Below are 15 crystals that contain silicon with their product of resistivity and mean free path, volume per atom, c-axis phonon-limited resistivity at 300 K and c-axis Drude plasma energy. All values come from r2SCAN calculations run in the unnamed code.

| crystal | structure | resistivity × mean free path (×10⁻¹⁶ Ω m²) | volume per atom (Å³) | c-axis phonon-limited resistivity at 300 K (μΩ cm) | c-axis Drude plasma energy (eV) |
|---|---|---|---|---|---|
| YAl2Si2 | P-3m1 | 17.7 | 20.023 | 114 | 1.62 |
| Ti2SiN | R3m | 14.2 | 12.238 | 61 | 1.96 |
| BaAlSi | P-6m2 | 22.5 | 27.900 | 221 | 2.31 |
| ZrTiSi | P4/nmm | 12.3 | 17.611 | 87 | 2.59 |
| SrAlSi | P-6m2 | 19.8 | 24.939 | 117 | 3.25 |
| ZrNbSi | P3m1 | 12.7 | 19.488 | 44 | 3.25 |
| TaSiC2 | P3m1 | 14.5 | 12.252 | 78 | 3.61 |
| AlCo2Si2 | P-3m1 | 14.0 | 12.034 | 11 | 3.86 |
| Nb2Si | CdI2 type | 12.3 | 17.718 | 23 | 4.39 |
| Pt2SiGe | P4mm | 22.5 | 15.277 | 10 | 4.70 |
| HfCo2Si2 | I4/mmm | 12.7 | 13.068 | 7 | 5.73 |
| Ir3Si2 | P-3m1 | 12.9 | 14.102 | 5 | 5.96 |
| AlRu2Si | P4/mmm | 9.5 | 12.715 | 6 | 6.39 |
| Cu3Si | I4/mmm | 9.3 | 11.594 | 7 | 6.66 |
| HfNi2Si2 | I4/mmm | 9.7 | 13.343 | 8 | 6.72 |

The c-axis phonon-limited resistivity at 300 K mostly runs against the c-axis Drude plasma energy. A crystal whose c-axis Drude plasma energy is higher usually has a lower c-axis phonon-limited resistivity at 300 K. Compare SrAlSi and Ti2SiN: the c-axis Drude plasma energy of SrAlSi is higher (3.25 eV against 1.96 eV), while its c-axis phonon-limited resistivity at 300 K of 117 μΩ cm is higher than the 61 μΩ cm of Ti2SiN. Averaged over the 5 crystals that contain aluminium, the c-axis phonon-limited resistivity at 300 K is 94 μΩ cm. For the rest it is 33 μΩ cm.